**Calculated band gaps, crystals of space group Pm that contain nitrogen**

The band gaps given here for 8 crystals of space group Pm that contain nitrogen came from PBE calculations run in FLEUR. All crystal structures came from an earlier relaxation with PBEsol. The mean atomic mass was worked out from the formula and was not part of the computed results.

```
crystal,mean atomic mass (u),band gap (eV)
Y2Sc4GaInN8,40.9,0.65
Zr4Nb2C3N3,52.4,0.00
ZrHf2BCN,80.8,0.00
TaNb2V3N6,50.3,0.00
YAlIn2N4,50.2,0.78
YAlGa2N4,38.9,1.36
Sc4AlInN6,33.8,0.90
Zr4HfTiN6,56.3,0.00
```

A close match in mean atomic mass (50.3 u for TaNb2V3N6, 50.2 u for YAlIn2N4) did not carry over to the band gap, which was 0.00 eV and 0.78 eV respectively. A higher mean atomic mass tended to go with a smaller band gap in this table.

YAlIn2N4 and Y2Sc4GaInN8 did not fit this. The mean atomic mass of YAlIn2N4 was higher (50.2 u against 40.9 u), but its band gap, 0.78 eV, was larger than the 0.65 eV of Y2Sc4GaInN8. The mean band gap was 1.01 eV for the 3 crystals that contain aluminium and 0.13 eV for the rest. The band gaps here were computed with PBE, which usually gives smaller values than measurement.